# Crystals that contain strontium, computed band gap, elastic constant C44 and mean nearest-neighbour distance

Below are 10 crystals that contain strontium. For each, band gap, elastic constant C44 and mean nearest-neighbour distance were calculated with PBE, using Quantum ESPRESSO 7.5. Calculated band gaps from PBE usually fall short of measured band gaps.

```
crystal             structure  band gap (eV)  C44 (GPa)  mean nearest-neighbour distance (Å)
SrBr2                fluorite          4.135       5.37                                3.225
SrSe                rock salt          2.251      21.26                                3.145
BaSrTeO                P4/mmm          1.264      16.96                                3.097
KSrCl3                 P4/mbm          4.749       7.63                                2.963
BaSrSeO                P4/mmm          1.704      22.91                                2.958
BaSrSO                 P4/mmm          1.823      26.56                                2.891
SrLi4Se2Br2            P4/mmm          2.718       6.42                                2.644
SrHf2PbO6              P4/mmm          3.134      74.53                                2.246
SrMnO3       cubic perovskite          0.000     111.29                                2.080
SrMoGeO6                 P312          1.919      33.65                                1.993
```

A higher elastic constant C44 mostly goes with a smaller mean nearest-neighbour distance. Compare SrSe and SrLi4Se2Br2. For SrSe, the elastic constant C44 is 21.26 GPa, for SrLi4Se2Br2 it is 6.42 GPa. So the elastic constant C44 of SrSe is higher. But the mean nearest-neighbour distance of SrSe, 3.145 Å, is larger than that of SrLi4Se2Br2, 2.644 Å.

The series BaSrSO 26.56 GPa, BaSrSeO 22.91 GPa, BaSrTeO 16.96 GPa replaces one element by the next one down its group. The elastic constant C44 decreases at each step. 6 crystals contain oxygen. Their mean elastic constant C44 is 47.65 GPa. For the others it is 10.17 GPa.